### Calculated band gap and effective electron mass for crystals of space group I-4

The table holds calculated band gap and effective electron mass. It covers 14 crystals of space group I-4. The calculations used PBE in SIESTA. The atomic positions and cells were relaxed with PBEsol before this step.

```
crystal	band gap (eV)	electron mass (mₑ)
MgZn4O5	1.377	0.203
YGaIn2N4	1.149	0.236
Mg2SiSnN4	2.300	0.260
SiGe5N8	2.327	0.266
AlCdSbS4	0.892	0.484
ScCdSbS4	0.947	0.603
Si5GeN8	3.598	0.637
LiAuRe2O8	1.323	0.763
HfSi5N8	3.403	0.818
ZrHfGe2O8	4.002	0.845
NaLaW2Se8	0.528	0.963
ZrSi5N8	3.301	1.026
CuAuRe2O8	0.902	1.051
Hf2SiGeO8	4.530	1.224
```

No consistent relation between the band gap and the effective electron mass appears in this set. For the 3 crystals that contain hafnium, the effective electron mass averages 0.962 mₑ. The remaining crystals average 0.590 mₑ. Compare AlCdSbS4 and CuAuRe2O8. Band gap: 0.892 eV and 0.902 eV. Effective electron mass: 0.484 mₑ and 1.051 mₑ. Similar band gap, different effective electron mass.

Expect the PBE band gaps to be smaller than measured values.